The mean nearest-neighbour distance, density and formation energy of crystals of space group Cmmm

For 10 crystals of space group Cmmm, the mean nearest-neighbour distance, density and formation energy were calculated with PET-MAD-S 1.6, using UPET. The results are collected in the table that follows. The column for mean atomic mass stands apart from the others, since it is obtained from the formula alone.

```
crystal    mean nearest-neighbour distance (Å)  density (g/cm³)  mean atomic mass (u)  formation energy (eV/atom)
TaW                                      2.796           17.963                182.39                      −0.060
TaMo                                     2.775           13.714                138.45                      −0.088
TaNb3W4                                  2.751           14.598                149.38                      −0.023
Al7Cu                                    2.741            3.457                 31.55                      −0.029
AlAg                                     2.733            6.679                 67.43                       0.021
NbMo5                                    2.724            9.827                 95.44                      −0.022
Zr2HfNbN4                                2.256            9.029                 63.73                      −1.750
Ta2Nb2CN3                                2.161           11.420                 75.22                      −1.072
Mo4C3                                    2.140            8.981                 59.98                      −0.044
Ga7InN8                                  2.079            7.559                 44.68                      −0.142
```

Broadly speaking, mean atomic mass and mean nearest-neighbour distance increase together in this table. The trend fails for Ta2Nb2CN3 against Al7Cu: Ta2Nb2CN3 leads in mean atomic mass (75.22 u against 31.55 u), but its mean nearest-neighbour distance is smaller (2.161 Å against 2.741 Å).